## Table of density of states near the Fermi level, c-axis Drude plasma energy and c-axis product of resistivity and mean free path for elemental crystals

Listed below are 8 elemental crystals with their density of states near the Fermi level, c-axis Drude plasma energy and c-axis product of resistivity and mean free path. All values were computed with PBEsol using the unnamed code.

| crystal | DOS within 0.2 eV of the Fermi level (states/eV per atom) | c-axis Drude plasma energy (eV) | c-axis product of resistivity and mean free path (×10⁻¹⁶ Ω m²) |
|---|---|---|---|
| Ag (hcp) | 0.28 | 9.1 | 8.756 |
| Pt (I4/mmm) | 1.09 | 10.6 | 3.397 |
| Al (I4_1/amd) | 0.49 | 13.2 | 4.325 |
| Ba (bcc) | 1.23 | 3.0 | 22.979 |
| Al (hcp) | 0.41 | 13.3 | 4.424 |
| K (hcp) | 0.75 | 4.2 | 21.844 |
| In (hcp) | 0.47 | 10.8 | 6.452 |
| Rb (I4/mmm) | 0.89 | 3.8 | 24.778 |

The largest c-axis product of resistivity and mean free path in the table belongs to Rb (24.778 ×10⁻¹⁶ Ω m²), the smallest to Pt (3.397 ×10⁻¹⁶ Ω m²). A larger c-axis product of resistivity and mean free path generally goes with a lower c-axis Drude plasma energy. An exception is Al (hcp). With a larger c-axis product of resistivity and mean free path than Pt (4.424 ×10⁻¹⁶ Ω m² and 3.397 ×10⁻¹⁶ Ω m²), it has the higher c-axis Drude plasma energy (13.3 eV and 10.6 eV).